The ionisation energy, electron affinity and minimum direct gap were calculated for 13 films with (100) faces. The method is PBE+D3(BJ). The program is GPAW. The structures come from an earlier relaxation with PBEsol.

```
crystal             crystal structure                     film  ionisation energy (eV)  electron affinity (eV)  minimum direct gap (eV)
Zn3Se2S(100)                   Cmc2_1                    5.9 Å                     6.1                   3.491                     2.58
SnO2(100)                      rutile                   11.9 Å                     7.8                   6.472                     1.35
Mg3H2Br2Cl2(100)                    –   7 Å, Br at the surface                     7.3                   3.171                     4.26
Ga2InAs2P(100)                   Imm2                    8.1 Å                     5.0                   3.940                     1.23
Al5AsP4(100)                      I-4                   13.1 Å                     5.1                   4.665                     0.93
Mg3H2Cl2F2(100)                     –    7 Å, F at the surface                     6.7                   2.031                     4.74
GeSnO4(100)                   P-42_1m                    4.6 Å                     8.2                   5.716                     2.64
SiGeO4(100)                      Cmmm                    6.1 Å                     8.1                   4.919                     3.14
In2CuAgS4(100)                    I-4                    8.4 Å                     4.9                   4.154                     0.81
ZnSiN2(100)                    Pna2_1                   10.5 Å                     5.5                   3.460                     2.08
AlGa2Sb3(100)                    Imm2                    8.7 Å                     4.6                   3.989                     0.76
Al2InAsP2(100)                   Imm2                    6.0 Å                     5.4                   4.905                     0.77
Mg10Zn3Sn2O15(100)                  –  13 Å, Sn at the surface                     5.2                   4.224                     1.21
```

The minimum direct gap is largest for Mg3H2Cl2F2(100) (4.74 eV) and smallest for AlGa2Sb3(100) (0.76 eV). The ionisation energy and the minimum direct gap tend to rise together. A higher ionisation energy mostly goes with a larger minimum direct gap. GeSnO4(100) is an exception. Its ionisation energy is higher than that of Mg3H2Cl2F2(100) (8.2 eV against 6.7 eV). But its minimum direct gap is smaller: 2.64 eV against 4.74 eV. The mean minimum direct gap is 3.40 eV for the crystals that contain magnesium. There are 3 of them. The mean for all other crystals is 1.63 eV.